## Minimum direct gap and mean nearest-neighbour distance of films with (010) faces

For 8 films with (010) faces, the minimum direct gap and mean nearest-neighbour distance given below were obtained from WC calculations performed with SIESTA 5.4.2.

```
crystal,crystal structure,film,minimum direct gap (eV),mean nearest-neighbour distance (Å)
Sn2Sb2Se5(010),Cm,5.9 Å,1.05,2.67
Al3As2P(010),Imm2,17.9 Å,1.44,2.41
Cd4PbS5(010),C2/m,3.9 Å,1.86,2.50
La3B3S2O7(010),–,"8 Å, S at the surface",2.03,1.64
LiAg2Br3(010),Cmmm,8.4 Å,2.84,2.77
YScO3(010),P2_1/m,7.5 Å,3.72,2.07
PbCO3(010),Pnma,5.2 Å,3.76,1.53
LaBO3(010),–,"8 Å, O at the surface",3.82,1.58
```

The data indicate an inverse tendency: where the minimum direct gap is larger, the mean nearest-neighbour distance is mostly smaller. Not all crystals follow this pattern. The minimum direct gap is larger for LiAg2Br3(010) (2.84 eV) than for Al3As2P(010) (1.44 eV), whereas the mean nearest-neighbour distance of LiAg2Br3(010) (2.77 Å) is larger than that of Al3As2P(010) (2.41 Å).